## Calculated static permittivity and lattice parameter a for crystals of space group P6_3/mmc that contain hydrogen

The following table gives the static permittivity and lattice parameter a for 7 crystals of space group P6_3/mmc that contain hydrogen. These values come from PBE calculations carried out in VASP 6.6.1.

```
crystal	static relative permittivity	a (Å)
SrReH9	14.9	5.048
CaHBr	13.3	3.921
BaLiPdH3	15.5	5.888
BaReH9	12.3	5.256
CaReH9	27.5	4.893
CaHI	13.2	4.050
CaHCl	13.9	3.847
```

The lattice parameter a is largest for BaLiPdH3 (5.888 Å) and smallest for CaHCl (3.847 Å). The lattice parameter a and the static permittivity show no clear relation in this set. Going down the group (CaReH9 4.893 Å, SrReH9 5.048 Å, BaReH9 5.256 Å), the lattice parameter a increases at every step.